## Point defects in crystals that contain boron: change in volume per atom, density of states near the Fermi level and distance to the site's neighbours

This report covers 16 point defects in crystals that contain boron. Their change in volume per atom, density of states near the Fermi level and distance to the site's neighbours were obtained from PBEsol calculations carried out with VASP.

| crystal | crystal structure | defect | change in volume (%) | DOS within 0.4 eV of the Fermi level (states/eV per atom) | mean distance to neighbours (Å) |
|---|---|---|---|---|---|
| Co23B6 | Fm-3m | Ni-doped, cell of 29 atoms | 0.1 | 1.1 | 2.3076 |
| FeB | Cmcm | 12.5% Cr | 1.1 | 0.7 | 2.1390 |
| Cr2AlB2 | Cmmm | Ga-doped, +1% biaxial strain in the (100) plane, cell of 25 atoms | 0.0 | 0.5 | 2.3030 |
| TiCrB4 | P6/mmm | Mg-doped, cell of 24 atoms | 1.1 | 0.5 | 2.3663 |
| V5SiB2 | I4/mcm | 12.5% Cl | 1.3 | 0.4 | 2.3026 |
| LaNiBN | P4/nmm | 25% S | 6.3 | 0.4 | 1.9171 |
| LaRh2B2C | I4/mmm | Lu-doped, cell of 30 atoms | -1.4 | 0.4 | 2.5869 |
| WB2 | P6_3/mmc | Cl-doped, cell of 48 atoms | 2.2 | 0.3 | 2.2773 |
| CdSnB4 | Pmmm | Al-doped, cell of 24 atoms | -2.2 | 0.3 | 2.5930 |
| OsB2 | Pmmn | Fe-doped, cell of 24 atoms | -2.0 | 0.3 | 2.1311 |
| Zr2HfMoB8 | Pmmm | 25% Ta | -1.4 | 0.3 | 2.4841 |
| AlBSb2 | R3m | Ge-doped, cell of 28 atoms | 3.6 | 0.1 | 2.7486 |
| HfB2 | P6/mmm | C-doped, cell of 24 atoms | -1.0 | 0.1 | 1.7680 |
| KB6 | Pm-3m | Se-doped, cell of 28 atoms | 4.9 | 0.1 | 2.0629 |
| B7P2N5 | R3m | 25% Te | 6.3 | 0.1 | 2.6288 |
| B3PN2 | P3m1 | 25% O | -0.4 | 0.1 | 1.8012 |

If we split the table into the 3 crystals that contain nitrogen and the rest, the mean change in volume per atom comes out at 4.1 % and 0.5 % respectively. In this table the change in volume per atom and the density of states near the Fermi level show no clear relation to each other.